### Change in volume per atom and distance to the site's neighbours for a set of point defects in crystals that contain germanium

This table gives calculated values of the change in volume per atom and distance to the site's neighbours for 19 point defects in crystals that contain germanium. The calculations used PBE as implemented in the unnamed plane-wave code.

```
crystal	crystal structure	defect	change in volume (%)	mean distance to neighbours (Å)
Si3Ge2C	Cm	B-doped, cell of 36 atoms	-2.72	1.6726
Si2Ge3Sn	Cm	B-doped, cell of 36 atoms	-2.66	2.1938
PdPtSiGe	P2_1/m	25% Cu	-0.79	2.7174
Ni4Si3Ge	R3	Fe-doped, cell of 32 atoms	-0.76	2.6047
Y2Al2SiGe	C2/m	16.7% As	-0.04	2.8963
Pd2SiGe	Pmc2_1	Zn-doped, cell of 32 atoms	-0.01	2.7105
Si7Ge2C	Cm	Al-doped, cell of 40 atoms	0.24	2.4107
Si3Ge3N8	Cc	Al-doped, cell of 28 atoms	0.25	1.8596
SiGe3	R-3m	Ga-doped, +1% biaxial strain in the (0001) plane, cell of 32 atoms	0.34	2.4699
SiGe6	C2/m	25% Ga	0.57	2.4651
CdGeAs2	Amm2	12.5% In	0.64	2.7209
Si2GeC	P3m1	B-doped, cell of 36 atoms	0.65	2.0782
SrGe2PbO6	P4/mmm	Y-doped, cell of 40 atoms	1.24	2.6507
SiGe2Sn3N8	Pm	Bi-doped, cell of 42 atoms	1.39	2.2024
Ni3PtSi2Ge2	Amm2	Zn-doped, cell of 32 atoms	1.72	2.6953
AlGaGeO5	Pc	Cd-doped, cell of 32 atoms	4.04	2.2326
NaGe2N3	Cmc2_1	Si-doped, cell of 36 atoms	4.10	2.2907
Si9Ge5	R3m	11.1% Sb	4.59	2.7271
Co3PtSi3Ge	R3	16.7% Ga	6.66	2.7477
```

Among these crystals, the change in volume per atom is largest for Co3PtSi3Ge with 16.7% Ga and smallest for B-doped Si3Ge2C, at 6.66 % and −2.72 % respectively. In this table, the distance to the site's neighbours and the change in volume per atom show no clear relation to each other. Although their distance to the site's neighbours is almost identical, at 2.1938 Å for B-doped Si2Ge3Sn and 2.2024 Å for Bi-doped SiGe2Sn3N8, the two differ clearly in change in volume per atom, with −2.66 % and 1.39 %.